## Table of formation energy, Debye temperature, longitudinal speed of sound and band gap for crystals that contain silver

The data cover 8 crystals that contain silver. For each one the table gives the formation energy, Debye temperature, longitudinal speed of sound and band gap. We calculated them with LDA, using SIESTA.

```
crystal             formation energy (eV/atom)  elastic Debye temperature (K)  longitudinal speed of sound (km/s)  band gap (eV)
CuAg2Sn (Pmm2)                           0.049                            248                               4.093            0.0
LiAgSnN2 (P-4m2)                         0.015                            372                               5.105            0.0
CdAg2GeTe4 (I-42m)                      −0.006                            155                               3.359            0.0
AgAu3 (Cu3Au type)                      −0.046                            183                               3.522            0.0
GaAgTe2 (I-42d)                         −0.136                            190                               3.671            0.3
AlAgHg2Te4 (I-42m)                      −0.194                            161                               3.298            0.2
InAgSe2 (R-3m)                          −0.332                            233                               4.006            0.0
InAgO (P4/mmm)                          −0.389                            130                               3.663            0.0
```

In most cases, the Debye temperature is higher where the longitudinal speed of sound is higher. This is a tendency, not a rule. Compare InAgO and AlAgHg2Te4. InAgO has the higher longitudinal speed of sound, 3.663 km/s against 3.298 km/s. But its Debye temperature is lower, 130 K against 161 K. Among these crystals, the Debye temperature of LiAgSnN2 is highest, at 372 K. The Debye temperature of InAgO is lowest, at 130 K.